**Films that contain oxygen and their calculated net spin moment per atom and electron affinity**

For 12 films that contain oxygen the table gives net spin moment per atom and electron affinity. The numbers were calculated with PBEsol, run in the unnamed code.

| crystal | crystal structure | film | net moment per atom (μB) | electron affinity (eV) |
|---|---|---|---|---|
| TaCrO4(100) | Pmn2_1 | 4.5 Å | 0.500 | 5.2 |
| CaFeSO(11-20) | P6_3mc | 5.6 Å | 1.000 | 3.9 |
| GdScO3(001) | Pnma | 5.4 Å | 1.400 | 2.9 |
| La2MgMnO6(11-20) | R-3 | 11.0 Å | 0.300 | 4.2 |
| TiCrO4(100) | Pmn2_1 | 4.4 Å | 0.333 | 4.8 |
| MgVO3(110) | Cmcm | 4.7 Å | 0.200 | 3.5 |
| GdNbO4(101) | I4_1/a | 9.4 Å | 1.167 | 2.5 |
| Li2VAlO4(100) | Pmmn | 10.1 Å | 0.250 | 2.4 |
| NiWO4(001) | P2/c | 4.9 Å | 0.333 | 6.3 |
| CoAs2O6(10-11) | P-31m | 6.1 Å | 0.333 | 5.7 |
| K4IrO4(100) | I4/m | 7.8 Å | 0.333 | 1.4 |
| Gd2O3(0001) | – | 12 Å, O at the surface | 2.800 | 2.9 |

In this table, electron affinity and net spin moment per atom show no clear relation. Averaged over the 3 crystals that contain gadolinium, the net spin moment per atom is 1.789 μB, against 0.398 μB for the rest.